The entries in the table are the mean nearest-neighbour distance and formation energy of 10 crystals of space group Pmmn, computed with PBE+D3(BJ) in VASP.

```
crystal,mean nearest-neighbour distance (Å),formation energy (eV/atom)
Nb2O5,1.862,-2.6750
TiBrO,2.197,-2.2520
VClO,2.081,-1.8186
ZrBrN,2.345,-1.7838
VBrO,2.134,-1.6952
TiIN,2.272,-1.3452
NbWS4,2.417,-1.0510
TiPBr,2.476,-1.0086
NbMoSe4,2.547,-0.7564
CuTe,2.589,-0.0129
```

The mean nearest-neighbour distance and the formation energy go roughly hand in hand: a larger mean nearest-neighbour distance usually comes with a higher formation energy. The trend does not hold for TiBrO and VClO. With 2.197 Å, TiBrO has the larger mean nearest-neighbour distance (against 2.081 Å for VClO), but its formation energy is lower: −2.2520 eV/atom against −1.8186 eV/atom. Taking the 4 crystals that contain oxygen as one group and the rest as another, the mean formation energy comes to −2.1102 eV/atom and −0.9930 eV/atom.